**Crystals of the CsCl type: shortest interatomic distances**

The table lists the shortest interatomic distances of 8 crystals of the CsCl type, calculated with r2SCAN in the unnamed plane-wave code. The mean atomic mass column follows directly from each formula.

```
crystal  mean atomic mass (u)  shortest distance (Å)
AlCo                       43                   2.45
CsBr                      106                   3.74
LaP                        85                   3.16
TiSb                       85                   2.95
AlNi                       43                   2.48
AlRu                       64                   2.58
AgCl                       72                   2.94
FeCo                       57                   2.46
```

Shortest interatomic distance ranges from 2.45 Å for AlCo to 3.74 Å for CsBr. On the whole, sorting by shortest interatomic distance also sorts by mean atomic mass, with some departures. The tendency fails for AlNi and FeCo. Although AlNi has the larger shortest interatomic distance (2.48 Å against 2.46 Å), its mean atomic mass is lower (43 u against 57 u). The 3 crystals that contain aluminium have a mean shortest interatomic distance of 2.50 Å, the others one of 3.05 Å.